## Calculated volume per atom and formation energy of crystals that contain scandium

Using vdW-DF-C09 in SIESTA, we calculated the volume per atom and formation energy of 13 crystals that contain scandium, and the results are collected in the table below. Mean atomic masses come straight from the formulae rather than from the calculations.

```
crystal      structure  volume per atom (Å³)  mean atomic mass (u)  formation energy (eV/atom)
KScNb2O6         I-42m                  12.0                 36.59                     -2.8581
YSc2Ga2N5         I4mm                  11.6                 38.83                     -1.4932
LaYScAlO6           R3                  11.7                 39.57                     -3.7358
Sc3ZnO           Pm-3m                  16.0                 43.25                     -1.5796
YSc2In2N5         I4mm                  12.6                 47.85                     -1.4188
ScGe2SbS5         P3m1                  21.1                 52.48                     -0.9323
ScNbP2Br2           Pm                  22.8                 59.94                     -1.0630
ScBiO3             R3c                  13.5                 60.39                     -2.6399
ScFeBi2O6          R-3                  12.8                 61.48                     -1.9398
ScAgGe           P-62m                  18.1                 75.15                     -0.6289
Sc2GeSb2Se7      P-3m1                  25.1                 79.90                     -0.8941
ScGeSbTe4          R3m                  29.9                107.11                     -0.5178
ScSb3Te5Se          Pm                  30.9                112.72                     -0.4553
```

Where the formation energy is higher, the volume per atom is usually larger as well. The trend is not without exceptions. The formation energy of YSc2Ga2N5 is higher than that of ScBiO3, -1.4932 eV/atom compared with -2.6399 eV/atom, but the volume per atom of YSc2Ga2N5 is smaller: 11.6 Å³ against 13.5 Å³. For formation energy, ScSb3Te5Se sits at the upper end of the table with -0.4553 eV/atom and LaYScAlO6 at the lower end with -3.7358 eV/atom.